The following table holds the mean nearest-neighbour distance and density of 9 crystals of two elements. The values come from calculations in GPAW with rSCAN.

<table>
<tr><th>crystal</th><th>structure</th><th>mean nearest-neighbour distance (Å)</th><th>density (g/cm³)</th></tr>
<tr><td>LuF3</td><td>ReO3 type</td><td>2.135</td><td>4.9</td></tr>
<tr><td>SnC</td><td>wurtzite</td><td>2.176</td><td>6.8</td></tr>
<tr><td>GaP</td><td>zinc blende</td><td>2.372</td><td>4.1</td></tr>
<tr><td>BeTe</td><td>zinc blende</td><td>2.448</td><td>5.0</td></tr>
<tr><td>AgBr</td><td>zinc blende</td><td>2.708</td><td>5.1</td></tr>
<tr><td>HgTe</td><td>zinc blende</td><td>2.852</td><td>7.6</td></tr>
<tr><td>LaAs</td><td>rock salt</td><td>3.100</td><td>6.0</td></tr>
<tr><td>AgPb</td><td>CsCl type</td><td>3.137</td><td>11.0</td></tr>
<tr><td>PbBi</td><td>WC type</td><td>3.465</td><td>11.0</td></tr>
</table>

The mean nearest-neighbour distance is largest for PbBi, at 3.465 Å, and smallest for LuF3, at 2.135 Å. Across the table, the mean nearest-neighbour distance mostly increases with the density. Compared with BeTe, SnC has a higher density (6.8 g/cm³ against 5.0 g/cm³) but a mean nearest-neighbour distance that is smaller (2.176 Å against 2.448 Å). This pair runs against the tendency.